## Minimum direct gap, effective electron mass and effective hole mass of crystals of space group P3m1

In this section I turn to 8 crystals of space group P3m1. Their minimum direct gap, effective electron mass and effective hole mass, as listed below, come from calculations with TASK that I carried out in GPAW 26.7.0. Before these calculations, I relaxed the structures with a different method, PBEsol. The column of mean atomic masses stands apart from the others: its values follow from the composition alone.

| crystal | minimum direct gap (eV) | electron mass (mₑ) | mean atomic mass (u) | hole mass (mₑ) |
|---|---|---|---|---|
| ZnHgSe2 | 1.011 | 0.096 | 105.98 | 0.259 |
| MgZnCdTe3 | 2.298 | 0.172 | 97.48 | 0.358 |
| MgZn2Te3 | 2.781 | 0.174 | 89.64 | 0.333 |
| MgZn2Se3 | 3.177 | 0.190 | 65.33 | 0.431 |
| Al2SbAs | 1.619 | 0.171 | 62.66 | 0.294 |
| BaAlGeH | 1.848 | 0.464 | 59.49 | 1.302 |
| HfSiC2 | 1.977 | 0.328 | 57.65 | 1.069 |
| NaLiS2 | 2.099 | 0.679 | 23.51 | 1.318 |

A larger effective electron mass goes, in most cases, with a larger effective hole mass. Consider MgZn2Te3 and MgZnCdTe3. The effective electron mass is 0.174 mₑ for MgZn2Te3 and 0.172 mₑ for MgZnCdTe3, so MgZn2Te3 has the larger effective electron mass. Its effective hole mass, however, is smaller: 0.333 mₑ, as against 0.358 mₑ. If I take only the 4 crystals that contain zinc, the mean effective hole mass comes to 0.345 mₑ. The remaining crystals give a mean of 0.996 mₑ. The effective hole mass ranges from 0.259 mₑ for ZnHgSe2 to 1.318 mₑ for NaLiS2.